## Computed defect formation energy and outward shift of the neighbours for point defects in crystals that contain germanium

For 17 point defects in crystals that contain germanium, the defect formation energy and outward shift of the neighbours were calculated with PBE in GPAW. The results are given in the following table.

\begin{tabular}{lrrrr}
\hline
crystal & crystal structure & defect & defect formation energy (eV) & mean outward shift of neighbours (Å) \\
\hline
SiGe2C & P3m1 & Ge-on-C antisite, cell of 36 atoms & -1.6 & 0.31 \\
CaBe2Ge2 & P4/nmm & Be-on-Ge antisite (4-fold site), cell of 30 atoms & 0.6 & -0.06 \\
Si4GeC3 & P-43m & Ge-on-Si antisite, cell of 32 atoms & 0.8 & 0.08 \\
SiGe3 & R-3m & Ge-on-Si antisite, +1\% biaxial strain in the (0001) plane, cell of 32 atoms & 0.1 & 0.04 \\
GeC7 & P-43m & Ge-on-C antisite (next to 3 C and 1 Ge), cell of 64 atoms & 5.2 & 0.25 \\
Ge2SiN4 & I-42d & Si vacancy, cell of 27 atoms & 10.0 & 0.07 \\
Ge2Sn & P-3m1 & Ge-on-Sn antisite, cell of 24 atoms & -0.4 & -0.13 \\
SiGe5 & Imm2 & Si vacancy, cell of 29 atoms & 2.5 & -0.28 \\
Si4GeSn2C5 & P3m1 & C vacancy (site 2 of 5), cell of 35 atoms & 3.0 & -0.22 \\
Si3Ge2Sn & Imm2 & Si-on-Sn antisite, cell of 30 atoms & -0.3 & -0.18 \\
NaAlGe & P4/nmm & Ge vacancy, cell of 23 atoms & 1.4 & -0.08 \\
Ge2Sn4Te5Se & P3m1 & Sn vacancy (site 4 of 4), cell of 35 atoms & 0.9 & 0.04 \\
Si5Ge & P3m1 & Ge vacancy (site 2 of 2), cell of 47 atoms & 3.3 & -0.15 \\
Si4Ge3C & Pm & Si vacancy (site 1 of 8), cell of 31 atoms & 1.5 & -0.19 \\
Si11Ge & C2 & Si vacancy (site 1 of 6), cell of 35 atoms & 3.5 & -0.20 \\
SiGe7 & Amm2 & Ge-on-Si antisite, cell of 32 atoms & -0.1 & 0.04 \\
GeSeS & – & S-on-Se antisite, sheet, cell of 36 atoms & -0.2 & -0.02 \\
\hline
\end{tabular}

The highest defect formation energy in the table belongs to the Si vacancy in Ge2SiN4 (10.0 eV). The lowest belongs to the Ge-on-C antisite in SiGe2C (−1.6 eV). Comparing outward shift of the neighbours with defect formation energy across the table does not reveal a consistent trend.